The following outward shift of the neighbours and defect formation energy of 14 point defects in crystals that contain hafnium were calculated with SevenNet 0.13.0 at the SevenNet-0+D3(BJ) level.

```
crystal     crystal structure                                                                        defect  mean outward shift of neighbours (Å)  defect formation energy (eV)
SrHfO3                   Pnma                                                  Sr vacancy, cell of 39 atoms                                  0.17                         8.635
Mg4HfTiO8              P222_1                                    Mg vacancy (site 2 of 3), cell of 27 atoms                                  0.19                         8.266
Zr3HfO8                  Amm2                                     O vacancy (site 3 of 6), cell of 23 atoms                                 -0.03                         6.137
HfGe2SnO8                Cmm2                                     O vacancy (site 2 of 4), cell of 23 atoms                                  0.00                         4.900
Hf2SiGeO8                 I-4                                    O vacancy (next to 1 Ge), cell of 23 atoms                                 -0.41                         4.312
Hf3SeS5                  P3m1                                     S vacancy (site 2 of 5), cell of 35 atoms                                  0.12                         3.382
Hf2PtS6                 P-3m1                                                  Pt vacancy, cell of 35 atoms                                 -0.21                         2.966
ZrHfSe4                 P-3m1                                    Se vacancy (site 1 of 4), cell of 35 atoms                                  0.20                         2.820
Zr3HfSe6S2                 Pm                                    Se vacancy (site 2 of 6), cell of 23 atoms                                  0.09                         2.742
Hf3N4                   I-43d                                                   N vacancy, cell of 27 atoms                                 -0.01                         2.683
HfSnSe4                 P-3m1                                                  Sn vacancy, cell of 23 atoms                                 -0.10                         2.611
HfTiS4                  P-3m1                                           Ti-on-Hf antisite, cell of 24 atoms                                 -0.07                         0.839
HfSeS                    P3m1  Se-on-S antisite, +1.5% biaxial strain in the (0001) plane, cell of 27 atoms                                  0.05                         0.479
ZrHfGe2O8                 I-4                             Hf-on-Ge antisite (site 1 of 2), cell of 24 atoms                                  0.18                        -4.900
```

The outward shift of the neighbours ranges from -0.41 Å for the O vacancy in Hf2SiGeO8 to 0.20 Å for the Se vacancy in ZrHfSe4. The table gives no sign of a systematic relation between outward shift of the neighbours and defect formation energy. The defects are neutral, and their energies are for atoms exchanged with the pure elements.